### Calculated shear modulus, transverse speed of sound and density of states near the Fermi level for crystals of space group I4_1/amd

Unnamed-code calculations at the PBEsol level gave the shear modulus, transverse speed of sound and density of states near the Fermi level of the 9 crystals of space group I4_1/amd listed here.

| crystal | shear modulus (GPa) | transverse speed of sound (km/s) | DOS within 0.2 eV of the Fermi level (states/eV per atom) |
|---|---|---|---|
| GaCuTe2 | 33 | 2.11 | 0.5 |
| Ge | 41 | 2.50 | 0.4 |
| Si | 51 | 4.06 | 0.4 |
| IrO2 | 80 | 2.78 | 0.6 |
| ZrTiC2 | 170 | 5.34 | 0.2 |
| MnB | 181 | 5.16 | 0.7 |
| HfNbC2 | 210 | 4.45 | 0.3 |
| WB | 218 | 3.72 | 0.3 |
| TiNbC2 | 221 | 5.82 | 0.3 |

As a rule, a higher transverse speed of sound goes with a higher shear modulus in this table. Compare ZrTiC2 and WB: the transverse speed of sound is 5.34 km/s against 3.72 km/s, the shear modulus 170 GPa against 218 GPa, so ZrTiC2 combines a higher transverse speed of sound with a shear modulus that is lower. The shear modulus is highest for TiNbC2 (221 GPa) and lowest for GaCuTe2 (33 GPa).